# Data on effective electron mass and band gap for crystals of three elements

Using SIESTA at the PBEsol level, we calculated the effective electron mass and band gap of 9 crystals of three elements. The table summarizes the results. Prior relaxation of the structures used rev-vdW-DF2. Unlike the other columns, the mean atomic mass comes directly from the formula, not from the calculations.

| crystal | electron mass (mₑ) | band gap (eV) | mean atomic mass (u) |
|---|---|---|---|
| MgGa2H8 (P-3m1) | 0.46 | 3.4 | 15.62 |
| MgIn2H8 (P-3m1) | 0.60 | 2.8 | 23.82 |
| MgPbO2 (P4mm) | 0.63 | 1.8 | 65.88 |
| MgGeO2 (P4mm) | 0.62 | 1.1 | 32.23 |
| NiSnBr6 (R3) | 2.39 | 1.0 | 82.10 |
| WMoTe4 (P-3m1) | 0.48 | 0.7 | 131.70 |
| Sc2Ge2Te5 (P-3m1) | 0.47 | 0.6 | 97.02 |
| MoTeSe (P-6m2) | 0.71 | 0.5 | 100.84 |
| Sc4GeTe7 (P-3m1) | 0.60 | 0.4 | 95.47 |

A higher mean atomic mass mostly goes with a smaller band gap. The trend does not hold for WMoTe4 and Sc4GeTe7. Although the mean atomic mass of WMoTe4 is higher (131.70 u versus 95.47 u), its band gap, 0.7 eV, is larger than that of Sc4GeTe7, 0.4 eV. The 4 crystals that contain magnesium have a mean band gap of 2.3 eV, the others one of 0.6 eV.

Band gaps calculated with PBEsol are usually smaller than measured values.